Calculations with BLYP in SIESTA 5.4.2 give the lattice parameter a and band gap of the 11 crystals of space group R3 collected in the table.

| crystal | a (Å) | band gap (eV) |
|---|---|---|
| Na2TaNbO6 | 5.59 | 2.586 |
| KLiNb2O6 | 5.69 | 2.546 |
| LaGa2BiO6 | 5.70 | 2.379 |
| KNaTaNbO6 | 5.72 | 2.157 |
| Hf2AlCuO6 | 5.38 | 1.934 |
| Ti2AlCuO6 | 5.12 | 1.084 |
| Mn3CrO6 | 5.09 | 0.000 |
| Mn2CdSnO6 | 5.44 | 0.000 |
| Mn2FeSnO6 | 5.34 | 0.000 |
| Mn2CoSnO6 | 5.26 | 0.000 |
| Mn2NiSnO6 | 5.28 | 0.000 |

- There is a tendency for band gap and lattice parameter a to go together: a larger band gap generally comes with a larger lattice parameter a.
- Not every pair fits, however. For Na2TaNbO6 and KNaTaNbO6 the band gap is 2.586 eV and 2.157 eV, and the lattice parameter a is 5.59 Å and 5.72 Å, so the larger band gap here goes with the smaller lattice parameter a.
- Ti2AlCuO6 and Mn2CdSnO6 also run against the tendency. Although the band gap of Ti2AlCuO6 is larger (1.084 eV, compared with 0.000 eV for Mn2CdSnO6), its lattice parameter a is smaller, at 5.12 Å as opposed to 5.44 Å.
- Averaged over the 5 crystals that contain manganese, the band gap is 0.000 eV. Over the remaining crystals it is 2.114 eV.